Calculated values (BEEF-vdW, VASP) of the volume per atom and density are tabulated for 10 elemental crystals.

```
crystal        volume per atom (Å³)  density (g/cm³)
Ni (fcc)                      11.05              8.8
Os (hcp)                      14.31             22.1
Pt (fcc)                      15.93             20.3
Au (fcc)                      18.60             17.6
Ge (diamond)                  24.39              4.9
Sb (bcc)                      27.98              7.2
Sn (I4_1/amd)                 29.35              6.7
Te (R-3m)                     33.79              6.3
Sn (diamond)                  37.93              5.2
Sr (hcp)                      56.39              2.6
```

- The volume per atom of Sr, 56.39 Å³, is the largest volume per atom in the table. At the other end stands Ni with 11.05 Å³.
- The volume per atom and the density tend to move in opposite directions.
- An exception is Pt: its volume per atom is larger than that of Ni (15.93 Å³ against 11.05 Å³), yet its density is higher (20.3 g/cm³ against 8.8 g/cm³).
- Pt has the larger volume per atom but is the denser of the two, because its atoms are heavier on average: 195.08 u against 58.69 u for Ni. Density is the mean atomic mass divided by the volume per atom, so this accounts for the difference.